**Crystals of space group P3m1: minimum direct gaps**

For 6 crystals of space group P3m1 I calculated minimum direct gaps with evGW@r2SCAN. The runs were done in VASP 6.6.1, and the results are in the table. The structures had been relaxed with PBEsol beforehand. Unlike the other columns, mean atomic mass follows from the formula and was not calculated.

| crystal | minimum direct gap (eV) | mean atomic mass (u) |
|---|---|---|
| BeCdTeSe | 2.8 | 82.0 |
| YAl2InN4 | 2.7 | 39.2 |
| MgCdTeSe | 2.5 | 85.8 |
| ZnCdTeSe | 2.1 | 96.1 |
| HgPbSeS | 1.5 | 129.7 |
| ZnHgSeS | 1.4 | 94.3 |

The largest minimum direct gap in the table belongs to BeCdTeSe (2.8 eV), the smallest to ZnHgSeS (1.4 eV). As minimum direct gap goes up, mean atomic mass mostly goes down: entries with a larger minimum direct gap usually show a lower mean atomic mass. BeCdTeSe goes against this: its minimum direct gap is larger than that of YAl2InN4 (2.8 eV against 2.7 eV), yet its mean atomic mass is higher (82.0 u against 39.2 u). Splitting the table, the 3 crystals that contain tellurium average 2.5 eV in minimum direct gap, against 1.9 eV for all others.